# The surface energy and mean nearest-neighbour distance of films with (010) faces that contain arsenic

For each of 18 films with (010) faces that contain arsenic, the table gives the surface energy and mean nearest-neighbour distance, computed with PET-MAD-S 1.6 using the UPET code.

```
crystal            crystal structure    film  surface energy (J/m²)  mean nearest-neighbour distance (Å)
Na4VSbAs4(010)                  I222  14.0 Å                  0.369                                 2.62
GaIn3Sb2As2(010)                  Cm   8.8 Å                  0.509                                 2.59
In6AsP5(010)                      Cm  18.8 Å                  0.716                                 2.55
AlIn3As4(010)                     Cm   6.3 Å                  0.671                                 2.54
Ga3Sb2As(010)                   Imm2  19.0 Å                  0.548                                 2.53
Ga5SbAs4(010)                     Cm   6.2 Å                  0.675                                 2.46
Al2In2As3P(010)                   Cm  10.2 Å                  0.663                                 2.46
Al2Ga2InAs5(010)                  Cm   8.2 Å                  0.706                                 2.45
AlIn2As2P(010)                    Cm   8.4 Å                  0.680                                 2.45
GaAlAs2(010)                      Cm   6.0 Å                  0.810                                 2.44
AlGa4InAs2P4(010)                 Cm  11.9 Å                  0.833                                 2.38
AlGa2AsP2(010)                    Cm   7.8 Å                  0.847                                 2.35
Al4AsP3(010)                      Cm   7.8 Å                  0.942                                 2.34
Ga2InAsP2(010)                  Imm2   4.0 Å                  0.590                                 2.34
CoAs(010)                       Pnma   3.4 Å                  0.747                                 2.29
Ba2ZnAsN(010)                 P2_1/m   8.3 Å                  0.758                                 2.24
FeAsCl(010)                   Pmn2_1   5.7 Å                  1.756                                 2.21
Ga2AsN(010)                       Cm   5.3 Å                  0.790                                 2.02
```

On the whole, crystals with a higher surface energy have a smaller mean nearest-neighbour distance, though the rule is not strict. One pair that breaks the pattern is In6AsP5(010) and Ga2InAsP2(010). Although In6AsP5(010) has a higher surface energy (0.716 J/m², compared with 0.590 J/m² for Ga2InAsP2(010)), its mean nearest-neighbour distance is larger (2.55 Å, compared with 2.34 Å). Another pair that goes against the trend is AlGa4InAs2P4(010) and CoAs(010). Although AlGa4InAs2P4(010) has a higher surface energy (0.833 J/m², against 0.747 J/m² for CoAs(010)), its mean nearest-neighbour distance is larger: 2.38 Å as opposed to 2.29 Å. For surface energy, FeAsCl(010) sits at the upper end of the table with 1.756 J/m² and Na4VSbAs4(010) at the lower end with 0.369 J/m². Among the 4 crystals that contain antimony, the mean surface energy comes to 0.525 J/m², whereas the other crystals average 0.822 J/m².